We calculated ionisation energy, minimum direct gap and electron affinity for 19 films that contain sulfur with PBE, using ABINIT 10.8.3. The table gives the results.

```
crystal            crystal structure                     film  ionisation energy (eV)  minimum direct gap (eV)  electron affinity (eV)
CsRbS(111)                         –   9 Å, Cs at the surface                     2.5                     1.76                    0.98
Rb2S(111)                          –   9 Å, Rb at the surface                     2.9                     1.87                    1.19
RbKS(111)                          –    9 Å, K at the surface                     3.3                     2.04                    1.43
CaMgS2(001)                        –  10 Å, Ca at the surface                     4.6                     2.60                    1.97
BaS(001)                   rock salt                   12.9 Å                     4.2                     2.12                    2.08
Li4SeS(11-20)                   R-3m                    6.2 Å                     5.3                     2.94                    2.31
MgS(001)                           –  10 Å, Mg at the surface                     5.6                     3.21                    2.69
PbS(110)                   rock salt                    4.2 Å                     4.8                     1.94                    3.04
LaBiS3(11-20)                   P3m1                    9.2 Å                     5.2                     1.96                    3.25
SnPb4S5(11-20)                  R-3m                    8.4 Å                     4.5                     1.23                    3.27
Zn3Se2S(11-20)                  P3m1                    8.0 Å                     5.8                     2.01                    3.82
AgGaS2(110)                    I-42d                    6.1 Å                     6.0                     1.99                    4.07
SnS(110)                        Pnma                    3.8 Å                     5.3                     1.14                    4.22
Zn2Cd2HgS5(11-20)                R3m                    6.1 Å                     5.9                     1.62                    4.28
MgCdS2(001)                        –  10 Å, Cd at the surface                     4.8                     1.93                    4.44
Hg2SeS(10-10)                 P6_3mc                    7.5 Å                     5.5                     0.40                    5.07
SnS2(110)                      I-42d                   10.8 Å                     6.6                     1.48                    5.09
TiSnS4(110)                     Imma                    5.1 Å                     6.1                     0.87                    5.20
MgZnS2(001)                        –  10 Å, Zn at the surface                     5.7                     1.62                    5.28
```

A higher ionisation energy generally goes with a larger electron affinity in this set. The trend does not hold for MgS(001) and MgCdS2(001). With 5.6 eV against 4.8 eV, the ionisation energy of MgS(001) is higher, while its electron affinity, 2.69 eV against 4.44 eV, is smaller. The 3 crystals that contain rubidium have a mean electron affinity of 1.20 eV, the others one of 3.75 eV.